The lattice parameters a of crystals of space group Fd-3m that contain selenium from calculations

For 8 crystals of space group Fd-3m that contain selenium, we compute the lattice parameters a with MACE-MPA-0, using MACE, and collect the results in the table below. We obtain the mean atomic mass from the formula, not from the calculations.

```
crystal   mean atomic mass (u)   a (Å)
SnSe2                       92  11.029
NaBiSe2                     97  12.081
CsSe2O6                     43   9.999
CsAlSe2                     79  10.838
Pb2SeS                     131  12.249
RbOs2Se6                   104  12.631
Co3Se4                      70   9.926
NaSbSe2                     76  11.914
```

The largest lattice parameter a we find is that of RbOs2Se6, 12.631 Å, and the smallest lattice parameter a is that of Co3Se4, 9.926 Å. The lattice parameter a and the mean atomic mass mostly rise together: a larger lattice parameter a usually comes with a higher mean atomic mass. CsSe2O6 does not follow this trend. Its lattice parameter a is larger than that of Co3Se4 (9.999 Å against 9.926 Å), but its mean atomic mass is lower (43 u against 70 u).